## Crystals of space group R-3m: band gap, minimum optical phonon frequency and maximum zone-centre phonon frequency without LO shift

We report the band gap, minimum optical phonon frequency and maximum zone-centre phonon frequency without LO shift of 11 crystals of space group R-3m. The values were obtained from PBE calculations in VASP 6.6.1.

| crystal | band gap (eV) | min. optical phonon at Γ (cm⁻¹) | max. phonon at Γ, no LO shift (cm⁻¹) |
|---|---|---|---|
| LiPO2 | 0.62 | -386 | 536.78 |
| LiAsO2 | 1.04 | -229 | 456.62 |
| LiInF4 | 3.82 | -157 | 472.23 |
| SrMgBr4 | 2.60 | -129 | 251.69 |
| MgGa2Sb2 | 0.00 | 53 | 232.11 |
| K4BeP2 | 1.13 | 54 | 843.95 |
| NaBiF4 | 4.47 | 77 | 414.08 |
| RbLi6BiO6 | 1.50 | 80 | 540.07 |
| Sc3In2N5 | 1.20 | 81 | 604.48 |
| AlNi | 0.00 | 192 | 341.39 |
| Ti2N | 0.00 | 222 | 606.20 |

In this table, the band gap and the minimum optical phonon frequency show no clear relation. Negative entries in the table denote imaginary phonon frequencies. An imaginary frequency shows that the structure is not stable in this form.